# Films that contain molybdenum: mean nearest-neighbour distance and surface energy

The table lists mean nearest-neighbour distance and surface energy for 17 films that contain molybdenum, calculated with SevenNet-l3i5 in SevenNet 0.13.0.

| crystal | crystal structure | film | mean nearest-neighbour distance (Å) | surface energy (J/m²) |
|---|---|---|---|---|
| Ti2WMoC4(010) | C2/m | 6.1 Å | 2.042 | 2.66 |
| Al2Mo(010) | Cmmm | 6.1 Å | 2.670 | 1.94 |
| WMo2(110) | I4/mmm | 6.7 Å | 2.665 | 2.61 |
| TaMoC2(11-20) | P-6m2 | 8.8 Å | 2.131 | 2.83 |
| NbMoN2(11-20) | P-6m2 | 4.4 Å | 2.043 | 1.30 |
| CrMo3C2N2(11-20) | P-6m2 | 5.6 Å | 2.018 | 2.28 |
| MoP4(001) | C2/c | 10.8 Å | 2.240 | 0.81 |
| MoSi2(100) | I4/mmm | 6.4 Å | 2.495 | 2.06 |
| Ta2MoCN2(010) | Amm2 | 18.2 Å | 2.047 | 2.58 |
| TaMoSi2Ge2(100) | C2/m | 16.3 Å | 2.666 | 0.89 |
| TiCoAuMo(110) | P4mm | 4.5 Å | 2.500 | 1.65 |
| NbMo(100) | Cmmm | 9.7 Å | 2.701 | 2.51 |
| NbW2Mo2(010) | Cm | 6.8 Å | 2.687 | 2.71 |
| Mo6C5(110) | C2/m | 8.8 Å | 2.046 | 2.20 |
| TlMo3Te3(0001) | P6_3/m | 11.5 Å | 2.847 | 0.56 |
| VWMoSi6(100) | Fmm2 | 6.8 Å | 2.546 | 1.65 |
| Ta3Mo3N4(110) | P4mm | 4.3 Å | 2.111 | 1.66 |

Sorting the entries by surface energy does not produce any clear trend in mean nearest-neighbour distance. TlMo3Te3(0001) has the largest mean nearest-neighbour distance, at 2.847 Å. CrMo3C2N2(11-20) has the smallest, at 2.018 Å.